Calculated Young's modulus, Poisson's ratio and Debye temperature of crystals that contain nickel

Listed below are 13 crystals that contain nickel, each with its Young's modulus, Poisson's ratio and Debye temperature as calculated with SevenNet-l3i5 in SevenNet.

\begin{tabular}{lrrr}
\hline
crystal & Young's modulus (GPa) & Poisson's ratio & elastic Debye temperature (K) \\
\hline
FeCoNiSi6 (Imm2) & 87.2 & 0.42 & 360.7 \\
Ni2AuSn (Ama2) & 64.8 & 0.41 & 189.9 \\
NiCu5Sn2 (Pmm2) & 73.7 & 0.40 & 238.4 \\
Ni6Pd2Si3Ge (Pm) & 101.0 & 0.39 & 308.2 \\
Co3Ni5Si8 (Pm) & 124.9 & 0.38 & 403.2 \\
AlNi (CsCl type) & 124.2 & 0.37 & 405.3 \\
Co2NiPd3Si3 (Pm) & 141.7 & 0.37 & 357.2 \\
CoNiCuIr (P3m1) & 161.5 & 0.37 & 314.6 \\
Ni3Au (R-3m) & 147.7 & 0.36 & 305.2 \\
Ni2PdPt (C2/m) & 171.3 & 0.35 & 311.9 \\
YNiSb (half-Heusler) & 93.1 & 0.35 & 268.4 \\
NiPtAs4 (P2\_1/c) & 117.1 & 0.35 & 287.1 \\
Fe3Ni8Au (Pmmm) & 179.2 & 0.34 & 383.1 \\
\hline
\end{tabular}

Broadly, the Poisson's ratio and the Young's modulus move in opposite directions, with some exceptions. Against this tendency, Co3Ni5Si8 has a higher Poisson's ratio than YNiSb (0.38 against 0.35) but a higher Young's modulus (124.9 GPa against 93.1 GPa). The Young's modulus ranges from 64.8 GPa for Ni2AuSn to 179.2 GPa for Fe3Ni8Au.